**Summary of density, c-axis lattice thermal conductivity at 300 K and band gap for crystals that contain aluminium**

This memo collects calculated density, c-axis lattice thermal conductivity at 300 K and band gap for 14 crystals that contain aluminium. The calculations were run with r2SCAN in VASP.

```
crystal      structure  density (g/cm³)  c-axis lattice thermal conductivity at 300 K (W/(m K))  band gap (eV)
AlSiP              R3m            2.328                                                      73            1.4
Al3InP4          I-42m            3.067                                                      28            2.0
GaAlP2           I-42d            3.232                                                      45            1.9
Al3Ga3AsP5        P3m1            3.465                                                      32            1.6
Al3Ga2As3P2        R3m            3.858                                                      23            1.6
AlGaAsP            R3m            3.899                                                      46            1.7
CaAlSbO         P6_3mc            3.921                                                       3            1.7
AlSb          P4_2/mnm            3.974                                                      25            1.1
AlGaB2N4           R3m            4.310                                                      15            3.2
Al2TeSe4          I4/m            4.392                                                       6            1.7
NbAlO4           I-4m2            4.462                                                      10            2.1
AlBSbAs            R3m            4.577                                                      14            0.0
CaAlBiO         P6_3mc            5.370                                                       3            1.2
AlTlAsP            R3m            5.583                                                      14            0.5
```

In most cases, a higher density goes together with a lower c-axis lattice thermal conductivity at 300 K. One exception: AlBSbAs has a higher density than CaAlSbO (4.577 g/cm³ against 3.921 g/cm³), while the c-axis lattice thermal conductivity at 300 K of AlBSbAs is higher (14 W/(m K) against 3 W/(m K)). The 7 crystals that contain phosphorus have a mean c-axis lattice thermal conductivity at 300 K of 37 W/(m K). For the others, the mean is 11 W/(m K). The density of AlGaAsP (3.899 g/cm³) is close to that of CaAlSbO (3.921 g/cm³), but the c-axis lattice thermal conductivity at 300 K is clearly different, at 46 W/(m K) against 3 W/(m K). Whether all of these crystals can be made is not something these calculations can tell. Some of them are known only on paper.